### Table: volume per atom and density, crystals of the NiAs type

Below are 15 crystals of the NiAs type with their volume per atom and density. All values were calculated in the unnamed code at the PBEsol level.

| crystal | volume per atom (Å³) | density (g/cm³) |
|---|---|---|
| BiN | 16.7 | 11.06 |
| WS | 14.1 | 12.73 |
| MoSe | 16.4 | 8.88 |
| SnAu | 22.6 | 11.61 |
| KI | 43.1 | 3.20 |
| NiS | 12.8 | 5.91 |
| MnAs | 14.9 | 7.25 |
| MoS | 14.2 | 7.51 |
| ZrC | 12.7 | 6.75 |
| WSb | 21.1 | 12.03 |
| TiO | 9.4 | 5.65 |
| NiGe | 13.6 | 8.01 |
| KBr | 35.3 | 2.80 |
| SnPt | 20.0 | 13.00 |
| NaI | 32.8 | 3.79 |

In this table the volume per atom and the density show no clear relation. To get density in g/cm³: take the mean atomic mass in u, divide by the volume per atom in Å³, and multiply by 1.6605.